The table gives minimum direct gap and elastic constant C11 for 10 crystals of three elements, calculated with PBE+D3(BJ) in GPAW 26.7.0.

```
crystal   structure  minimum direct gap (eV)  C11 (GPa)
Si2CO2        I-4m2                      2.8        406
MoSeS           R3m                      1.7        210
MoSeS        P6_3mc                      1.6        207
Ge2CO2        I-4m2                      1.4        318
Al3SbAs2      I-4m2                      1.2        121
Hf3Se5S        P3m1                      1.2        126
Pt2SnS6       P-31m                      0.9        163
LaInTe3        P3m1                      0.7         48
LaGaTe3        P3m1                      0.3         52
Be2SbI         P3m1                      0.3         98
```

- The lowest elastic constant C11 is that of LaInTe3, 48 GPa. The highest is that of Si2CO2, 406 GPa.
- The minimum direct gap and the elastic constant C11 broadly rise together in this table.
- Al3SbAs2 goes against this. Its minimum direct gap is larger than that of Pt2SnS6 (1.2 eV against 0.9 eV), yet its elastic constant C11 is lower (121 GPa against 163 GPa).